## Formation energy and volume per atom across crystals of space group Ibam

Here are 7 crystals of space group Ibam. Their formation energy and volume per atom were calculated with PBE in VASP. Mean atomic mass comes straight from the formula, not from the calculations.

| crystal | formation energy (eV/atom) | mean atomic mass (u) | volume per atom (Å³) |
|---|---|---|---|
| Nd2Cr2RuGe5 | -0.41 | 85.7 | 18.57 |
| Nd2Al5Co3 | -0.42 | 60.0 | 17.41 |
| Nd2Co3Ge5 | -0.58 | 82.8 | 17.15 |
| Nd2CrB4 | 0.17 | 54.8 | 17.09 |
| Ho2Ni3Ge5 | -0.62 | 86.9 | 16.54 |
| Tb2Ni3Si5 | -0.80 | 63.4 | 15.12 |
| Lu2Fe3Si5 | -0.68 | 65.8 | 14.38 |

The volume per atom and the formation energy tend to move together: larger volume per atom, higher formation energy. Nd2Al5Co3 breaks the pattern relative to Nd2CrB4, with a larger volume per atom (17.41 Å³ vs 17.09 Å³) but a lower formation energy (-0.42 eV/atom vs 0.17 eV/atom).